For 10 crystals of space group Pm-3m, the table gives the volume per atom and density as obtained from PBE calculations carried out with VASP 6.6.1. The mean atomic mass in the table is not a result of the calculations but follows directly from the chemical formula.

```
crystal  mean atomic mass (u)  volume per atom (Å³)  density (g/cm³)
Al3N2                      22                  12.6             2.87
Ti3ZnH                     42                  13.3             5.26
Ga3O2                      48                  17.1             4.70
Mg4I3                      68                  36.8             3.08
Ag3SF                      75                  19.2             6.48
Zr4Al                      78                  26.3             4.95
Ta3BN3                     85                  11.8            11.98
Cu4Re3                    116                  16.6            11.61
Ta4Cu                     157                  19.7            13.26
Lu4Pd                     161                  30.5             8.79
```

As a rule, though not always, a crystal with a higher mean atomic mass also has a higher density. The trend does not hold for Mg4I3 and Ti3ZnH. With 68 u, Mg4I3 has the higher mean atomic mass (against 42 u for Ti3ZnH), but its density is lower: 3.08 g/cm³ against 5.26 g/cm³.

For Mg4I3 the mean atomic mass is the larger, yet its density is the lower. This follows from the room its atoms occupy, with a volume per atom of 36.8 Å³ compared with 13.3 Å³ for Ti3ZnH. Dividing mass by volume, the larger volume outweighs the larger mass. The highest density in the table belongs to Ta4Cu (13.26 g/cm³), the lowest to Al3N2 (2.87 g/cm³).

The volumes from PBE are, as a rule, slightly larger than measured ones. The densities are therefore slightly too low.